Maximum shift of a host atom and outward shift of the neighbours of point defects in crystals that contain magnesium

Using UPET with PET-OMat-S, we computed the maximum shift of a host atom and outward shift of the neighbours of 9 point defects in crystals that contain magnesium. The results are listed in the table.

```
crystal      crystal structure                                                defect  max. shift of a host atom (Å)  mean outward shift of neighbours (Å)
MgZn5Cd2O8                P3m1     Mg-on-Zn antisite (site 5 of 5), cell of 48 atoms                           0.01                                   0.0
Mg3ZnO4                   R-3m                          Zn vacancy, cell of 31 atoms                           0.10                                   0.1
La4Mg3Zn                 Im-3m                          Mg vacancy, cell of 31 atoms                           0.10                                  −0.1
Mg2SiGeN4                 P2_1                   Ge-on-Si antisite, cell of 32 atoms                           0.11                                   0.1
Mg5Hg3                P6_3/mcm     Hg-on-Mg antisite (8-fold site), cell of 32 atoms                           0.11                                   0.1
LaMgGa                   P-62m                          La vacancy, cell of 26 atoms                           0.12                                   0.0
Mg2SiGeO6                   R3            Mg vacancy (site 2 of 2), cell of 39 atoms                           0.14                                   0.1
Mg2Zn2HgTe5                R3m            Te vacancy (site 4 of 5), cell of 29 atoms                           1.21                                   0.0
MgZn2CdTe4               P-4m2  Te vacancy (next to 2 Mg and 2 Zn), cell of 31 atoms                           1.24                                  −0.2
```

Across the table, the outward shift of the neighbours did not follow the maximum shift of a host atom in any clear way. At the top end, the maximum shift of a host atom of the Te vacancy in MgZn2CdTe4 was 1.24 Å. At the bottom end was the Mg-on-Zn antisite in MgZn5Cd2O8, with a maximum shift of a host atom of 0.01 Å.